The table lists lattice parameter a and density for 10 crystals of space group P3m1 that contain germanium, calculated with PW91 in SIESTA 5.4.2. The mean atomic mass is not a calculated result. It follows from the formula.

| crystal | mean atomic mass (u) | a (Å) | density (g/cm³) |
|---|---|---|---|
| SiGe2Pb3 | 132.49 | 4.547 | 6.61 |
| Ge5C7 | 37.27 | 2.969 | 5.22 |
| Ge5Sn7 | 99.51 | 4.461 | 5.21 |
| Si2Ge5Sn | 67.25 | 4.122 | 4.48 |
| MgGeN2 | 31.24 | 3.270 | 4.12 |
| Si7Ge5 | 46.65 | 3.953 | 3.51 |
| Si2Ge | 42.93 | 3.957 | 3.26 |
| Li18Si3Ge5 | 22.01 | 4.450 | 2.34 |
| Li18Si5Ge3 | 18.59 | 4.438 | 2.00 |
| Li18Si7Ge | 15.16 | 4.427 | 1.64 |

SiGe2Pb3 has the largest lattice parameter a in the table, 4.547 Å, and Ge5C7 the smallest, 2.969 Å. No clear relation between lattice parameter a and mean atomic mass appears in this table.

Volumes from PW91 tend to come out slightly larger than measured ones, which makes the densities slightly too low.